**Fermi velocity and density of states near the Fermi level of crystals that contain zinc**

For 12 crystals that contain zinc we have calculated the Fermi velocity and density of states near the Fermi level with PBE, using VASP, and the results are collected in the following table. The mean atomic mass in the table is not a result of the calculations. It follows directly from the formula.

| crystal | structure | mean Fermi velocity (×10⁵ m/s) | DOS within 0.2 eV of the Fermi level (states/eV per atom) | mean atomic mass (u) |
|---|---|---|---|---|
| YNbZnPd | Pm | 1.8 | 1.01 | 88 |
| TiZnNiCu | P4mm | 3.1 | 0.73 | 59 |
| ZnCdFeNi | Pmm2 | 3.5 | 0.62 | 73 |
| Ca2ZnSn | Amm2 | 4.3 | 0.61 | 66 |
| ZnPtSe2 | P-3m1 | 5.1 | 0.52 | 105 |
| ZnCuSeS | P3m1 | 3.9 | 0.49 | 60 |
| ZnCdTe2 | R-3m | 5.3 | 0.48 | 108 |
| ZnNiIN | R3m | 2.8 | 0.43 | 66 |
| ZrZn3 | Fm-3m | 5.2 | 0.33 | 72 |
| MgZn | CsCl type | 13.0 | 0.33 | 45 |
| Zn2SbBr | R-3m | 7.8 | 0.28 | 83 |
| ZnPbS2 | P4/mmm | 7.1 | 0.20 | 84 |

- A higher Fermi velocity mostly goes together with a lower density of states near the Fermi level in this table, although some crystals depart from this.
- Compare Ca2ZnSn with ZnNiIN. The Fermi velocity is 4.3 ×10⁵ m/s for Ca2ZnSn and 2.8 ×10⁵ m/s for ZnNiIN, so that of Ca2ZnSn is higher. Even so, the density of states near the Fermi level of Ca2ZnSn, 0.61 states/eV per atom, is higher than that of ZnNiIN, 0.43 states/eV per atom.
- The highest density of states near the Fermi level in the table belongs to YNbZnPd (1.01 states/eV per atom), the lowest to ZnPbS2 (0.20 states/eV per atom).